**Overview of the calculated mean nearest-neighbour distance and formation energy of crystals that contain niobium**

The table reports mean nearest-neighbour distance and formation energy for 8 crystals that contain niobium. These values were not measured but calculated, with PET-OMAD-S in UPET. The mean atomic mass is not a result of the calculations but follows directly from the chemical formula.

```
crystal	mean atomic mass (u)	mean nearest-neighbour distance (Å)	formation energy (eV/atom)
TiTaNbCN2 (P1)	60.29	2.0802	-1.019
Nb2Se3 (P2_1/m)	84.55	2.5672	-0.904
Hf2TaNbSi4 (Pmmm)	92.90	2.6113	-0.429
NbW (Cmmm)	138.37	2.7699	-0.021
NbP (zinc blende)	61.94	2.3936	-0.019
TaNb (CsCl type)	136.93	2.8386	0.003
NbC (zinc blende)	52.46	2.0796	0.037
NbRe3 (P2/m)	162.88	2.6826	0.053
```

The largest mean nearest-neighbour distance in the table is found for TaNb (2.8386 Å), and the smallest mean nearest-neighbour distance for NbC (2.0796 Å). A broad positive relation between mean nearest-neighbour distance and mean atomic mass is seen: the crystals with a larger mean nearest-neighbour distance mostly show a higher mean atomic mass. Counter to the trend, TaNb shows a mean atomic mass of 136.93 u, which is lower than the 162.88 u found for NbRe3, even though TaNb has the larger mean nearest-neighbour distance (2.8386 Å against 2.6826 Å).